Table of Fermi velocity, density and mean nearest-neighbour distance for crystals of space group R-3m

For 11 crystals of space group R-3m, the Fermi velocity, density and mean nearest-neighbour distance were calculated with r2SCAN, using the unnamed plane-wave code, and are collected in the following table.

| crystal | mean Fermi velocity (×10⁵ m/s) | density (g/cm³) | mean nearest-neighbour distance (Å) |
|---|---|---|---|
| NiIr | 4.0 | 16.58 | 2.568 |
| W2GeC | 4.6 | 13.95 | 2.276 |
| AlW2C | 3.8 | 12.82 | 2.309 |
| Hf2C | 3.9 | 12.50 | 2.266 |
| ZrWC2 | 6.2 | 10.81 | 2.230 |
| HgAsSe2 | 7.6 | 7.78 | 2.801 |
| Zn2InN | 5.9 | 7.17 | 2.335 |
| GaInAs2 | 7.7 | 6.64 | 2.717 |
| Al2BiP | 9.9 | 5.88 | 2.658 |
| Ti2CO | 4.7 | 5.14 | 2.123 |
| ZnAl | 15.0 | 5.02 | 2.731 |

The density is highest for NiIr (16.58 g/cm³) and lowest for ZnAl (5.02 g/cm³). Where the density is higher, the Fermi velocity is mostly lower. This does not hold for HgAsSe2 and Ti2CO. The density of HgAsSe2 is higher (7.78 g/cm³ against 5.14 g/cm³), but its Fermi velocity is higher, at 7.6 ×10⁵ m/s against 4.7 ×10⁵ m/s. For the 3 crystals that contain tungsten, the mean density is 12.53 g/cm³. For the remaining ones, it is 8.34 g/cm³.